## Calculated defect formation energy and maximum gap near the Fermi level for aluminium vacancies

Below are 12 aluminium vacancies. For each, defect formation energy and maximum gap near the Fermi level were computed with r2SCAN in GPAW.

<table>
<tr><th>crystal</th><th>crystal structure</th><th>defect</th><th>defect formation energy (eV)</th><th>max. gap near the Fermi level (eV)</th></tr>
<tr><td>AlGa2Sb3</td><td>P3m1</td><td>Al vacancy, cell of 23 atoms</td><td>2.574</td><td>0.43</td></tr>
<tr><td>Al3In2P5</td><td>R3m</td><td>Al vacancy (site 1 of 3), cell of 29 atoms</td><td>4.413</td><td>0.54</td></tr>
<tr><td>AlIn2As3</td><td>I-4m2</td><td>Al vacancy, cell of 29 atoms</td><td>4.421</td><td>0.78</td></tr>
<tr><td>AlGaInAs3</td><td>Imm2</td><td>Al vacancy, cell of 29 atoms</td><td>4.406</td><td>0.84</td></tr>
<tr><td>Al4As3P</td><td>P-43m</td><td>Al vacancy, cell of 31 atoms</td><td>4.782</td><td>1.00</td></tr>
<tr><td>AlIn2AsP2</td><td>Imm2</td><td>Al vacancy, cell of 29 atoms</td><td>5.089</td><td>1.34</td></tr>
<tr><td>Al5InN6</td><td>R3</td><td>Al vacancy (site 2 of 3), cell of 23 atoms</td><td>9.578</td><td>1.81</td></tr>
<tr><td>AlBN2</td><td>R3m</td><td>Al vacancy, cell of 27 atoms</td><td>7.524</td><td>2.36</td></tr>
<tr><td>Al2S3</td><td>Cc</td><td>Al vacancy (site 2 of 2), cell of 29 atoms</td><td>2.480</td><td>2.57</td></tr>
<tr><td>ScAl5N6</td><td>R3</td><td>Al vacancy (site 2 of 3), cell of 23 atoms</td><td>9.262</td><td>2.58</td></tr>
<tr><td>AlN</td><td>wurtzite</td><td>Al vacancy, cell of 35 atoms</td><td>9.570</td><td>3.37</td></tr>
<tr><td>Al2SiO5</td><td>Pnma</td><td>Al vacancy (4-fold site), cell of 31 atoms</td><td>13.133</td><td>4.55</td></tr>
</table>

The highest defect formation energy belongs to the Al vacancy in Al2SiO5 (13.133 eV), and the lowest defect formation energy to the Al vacancy in Al2S3 (2.480 eV). Sort the rows by maximum gap near the Fermi level, and the defect formation energy mostly rises along with it. Compare the Al vacancy in Al2S3 with the Al vacancy in AlIn2As3. The maximum gap near the Fermi level is 2.57 eV for the Al vacancy in Al2S3 and 0.78 eV for the Al vacancy in AlIn2As3. The defect formation energy is 2.480 eV and 4.421 eV. So the Al vacancy in Al2S3 has the larger maximum gap near the Fermi level and yet the lower defect formation energy. A further exception: the Al vacancy in ScAl5N6 has a larger maximum gap near the Fermi level than the Al vacancy in Al5InN6 (2.58 eV vs. 1.81 eV), but its defect formation energy is lower (9.262 eV vs. 9.578 eV). The maximum gap near the Fermi level of the Al vacancy in Al2S3 is 2.57 eV, that of the Al vacancy in ScAl5N6 is 2.58 eV, nearly the same. The defect formation energy is 2.480 eV for the Al vacancy in Al2S3 but 9.262 eV for the Al vacancy in ScAl5N6. The 4 crystals that contain nitrogen have a mean defect formation energy of 8.983 eV. The others average 5.162 eV. Defects are treated as neutral. Atoms are exchanged with the pure elements, and the energies refer to that.